# Calculated distance to the site's neighbours and maximum gap near the Fermi level for point defects in crystals that contain aluminium

Using VASP 6.6.1 with PBEsol, we computed the distance to the site's neighbours and maximum gap near the Fermi level of 6 point defects in crystals that contain aluminium. The table summarizes the results.

```
crystal     crystal structure                      defect  mean distance to neighbours (Å)  max. gap near the Fermi level (eV)
Al5InSb6                 C222  Zn-doped, cell of 24 atoms                            2.623                                 1.0
YScAlInN4                  Cm   O-doped, cell of 32 atoms                            2.323                                 1.3
Al5GaSb2P4                 Cm   S-doped, cell of 24 atoms                            2.479                                 0.6
Al2B3N5                    Cm                    11.1% Si                            1.761                                 2.5
AlIn2Sb3                   Cm                    8.33% Ti                            2.712                                 0.3
ScAlP2                   P3m1                    5.56% Si                            2.570                                 0.8
```

On the whole, entries whose distance to the site's neighbours is larger show a smaller maximum gap near the Fermi level. Compare Zn-doped Al5InSb6 and S-doped Al5GaSb2P4: Zn-doped Al5InSb6 has the larger distance to the site's neighbours, 2.623 Å against 2.479 Å, yet its maximum gap near the Fermi level of 1.0 eV is larger than the 0.6 eV found for S-doped Al5GaSb2P4. The largest maximum gap near the Fermi level in the table belongs to Al2B3N5 with 11.1% Si (2.5 eV), the smallest to AlIn2Sb3 with 8.33% Ti (0.3 eV). Mean maximum gap near the Fermi level: 0.6 eV for the 3 crystals that contain antimony, 1.5 eV for the others.